# Ionisation energy and band gap across films with (10-11) faces that contain germanium

The table below collects the ionisation energy and band gap for 6 films with (10-11) faces that contain germanium, computed with PBEsol in VASP 6.6.1.

\begin{tabular}{lrrrr}
\hline
crystal & crystal structure & film & ionisation energy (eV) & band gap (eV) \\
\hline
GeBi2Te2Se2(10-11) & R-3m & 3.6 Å & 4.487 & 0.3 \\
SiGe3(10-11) & R-3m & 3.4 Å, H-capped & 5.144 & 2.0 \\
Ge2Sn(10-11) & P-3m1 & 6.9 Å, H-capped & 4.547 & 0.3 \\
GeS2(10-11) & P3\_221 & 8.0 Å & 6.279 & 0.7 \\
ZrGe2O6(10-11) & P-31m & 12.4 Å & 7.120 & 3.2 \\
Ge(10-11) & P6\_3/mmc & 10.7 Å, H-capped & 4.356 & 0.6 \\
\hline
\end{tabular}

On the whole, ionisation energy and band gap go up together, in the sense that crystals whose ionisation energy is higher mostly have a larger band gap. Not every pair fits. With 4.547 eV, Ge2Sn(10-11) has a higher ionisation energy than Ge(10-11) (4.356 eV), and still its band gap of 0.3 eV is smaller than that of Ge(10-11), 0.6 eV.